This table covers 9 crystals with the Heusler structure. The columns give Fermi velocity and density of states near the Fermi level, calculated with LDA in SIESTA. The structures used here come from a relaxation with PBE. That step came first. The mean atomic mass is not a calculated result. It follows from the formula.

```
crystal  mean atomic mass (u)  mean Fermi velocity (×10⁵ m/s)  DOS within 0.2 eV of the Fermi level (states/eV per atom)
MnAlAu2                   119                             7.8                                                       0.41
ScInAg2                    94                             6.2                                                       0.41
NiAg2Sn                    98                             5.6                                                       0.56
MgScAg2                    71                             4.9                                                       0.73
Sc2GaPt                    89                             4.6                                                       0.62
MnCd2Rh                    96                             4.4                                                       0.65
Ta2CoMo                   129                             3.0                                                       0.87
TiAl2Pt                    74                             2.4                                                       0.89
FeCo2Pt                    92                             2.1                                                       1.59
```

Sorted by density of states near the Fermi level, the crystals show a mostly falling Fermi velocity. A crystal with a higher density of states near the Fermi level usually has a lower Fermi velocity. MgScAg2 does not follow this. Its density of states near the Fermi level is higher than that of Sc2GaPt, 0.73 states/eV per atom against 0.62 states/eV per atom. Yet its Fermi velocity is higher: 4.9 ×10⁵ m/s against 4.6 ×10⁵ m/s.

For the 3 crystals that contain platinum, the Fermi velocity averages 3.0 ×10⁵ m/s. For the remaining crystals it averages 5.3 ×10⁵ m/s. The Fermi velocity is highest for MnAlAu2 (7.8 ×10⁵ m/s) and lowest for FeCo2Pt (2.1 ×10⁵ m/s).